For 8 crystals that contain molybdenum, the densities of states at the Fermi level were calculated with r2SCAN, using VASP, and are summarised in the table. The crystal structures had been relaxed beforehand with PBE. Unlike the other values, the mean atomic mass was not calculated but taken from the formula.

<table>
<tr><th>crystal</th><th>structure</th><th>mean atomic mass (u)</th><th>DOS at the Fermi level (states/eV per atom)</th></tr>
<tr><td>WMoN2</td><td>Pmm2</td><td>76.95</td><td>0.53</td></tr>
<tr><td>WMoO5</td><td>I4mm</td><td>51.40</td><td>0.39</td></tr>
<tr><td>TaCr2MoCN3</td><td>P3m1</td><td>54.37</td><td>0.38</td></tr>
<tr><td>Ti2TaMoCN3</td><td>P3m1</td><td>53.33</td><td>0.33</td></tr>
<tr><td>TaW2MoCN3</td><td>P3m1</td><td>87.33</td><td>0.29</td></tr>
<tr><td>TaV2MoCN3</td><td>P3m1</td><td>54.10</td><td>0.26</td></tr>
<tr><td>HfMoN2</td><td>P-3m1</td><td>75.61</td><td>0.24</td></tr>
<tr><td>TiAl6Mo</td><td>P4/mmm</td><td>38.21</td><td>0.24</td></tr>
</table>

The 3 crystals that contain tungsten have a mean density of states at the Fermi level of 0.40 states/eV per atom, the others one of 0.29 states/eV per atom. No clear relation between the density of states at the Fermi level and the mean atomic mass is found in this table.

It should be kept in mind that some of these crystals are known only from calculations. Whether all of them can be made is not shown here.